The following table holds results for 10 crystals that contain cobalt, namely their volume per atom and elastic constant C12. These were computed with MACE-MPA-0 in MACE.

```
crystal,structure,volume per atom (Å³),C12 (GPa)
FeCoNi2,Heusler,11.4,201
NbCo6Mo,P-6m2,11.9,161
Co6RuW,P-6m2,11.6,160
Co2Rh,CdI2 type,12.4,149
Co3Au3Ru2,P4mm,14.5,121
Co2NiRuSi8,P4/mmm,13.6,118
Ti2Co,antifluorite,15.9,88
CoNiSn4,P4/mmm,20.2,73
CoAuPb4,I422,24.4,51
CoCuS2,R-3m,16.0,38
```

At 201 GPa, the elastic constant C12 of FeCoNi2 is the highest in this set, while CoCuS2 has the lowest elastic constant C12, 38 GPa. The volume per atom mostly runs against the elastic constant C12, so that a higher elastic constant C12 tends to come with a smaller volume per atom. This does not hold for NbCo6Mo and Co6RuW. Although NbCo6Mo has the higher elastic constant C12 of the two (161 GPa against 160 GPa), its volume per atom is larger, at 11.9 Å³ against 11.6 Å³.